Computed volume per atom and density for crystals of space group Fm-3m

Take 10 crystals of space group Fm-3m. Their volume per atom and density, as listed below, were obtained from PBE calculations in the unnamed code. Keep in mind that the mean atomic mass is not computed. It is fixed by the formula.

```
crystal  volume per atom (Å³)  density (g/cm³)  mean atomic mass (u)
MgZn2O6                 12.79              3.6                  27.9
Mg2OsH6                  8.28              5.5                  27.2
CrGa3                   17.28              6.3                  65.3
Al2Pt                   17.52              7.9                  83.0
Na3H8                   17.31              0.7                   7.0
Mn3Sn                   14.41              8.2                  70.9
MoSi6                   20.89              3.0                  37.8
CoW3                    14.88             17.0                 152.6
Mg2Si                   21.49              2.0                  25.6
Ir                      17.34             18.4                 192.2
```

Mg2Si has the largest volume per atom here, 21.49 Å³. Mg2OsH6 has the smallest, 8.28 Å³. For these crystals, the volume per atom and the density show no clear link. We can write density as mass per atom over volume per atom. In u and Å³, that ratio needs a factor of 1.6605. Then it comes out in g/cm³. Na3H8 and Ir almost match in volume per atom: 17.31 Å³ against 17.34 Å³. In density they differ clearly: 0.7 g/cm³ against 18.4 g/cm³.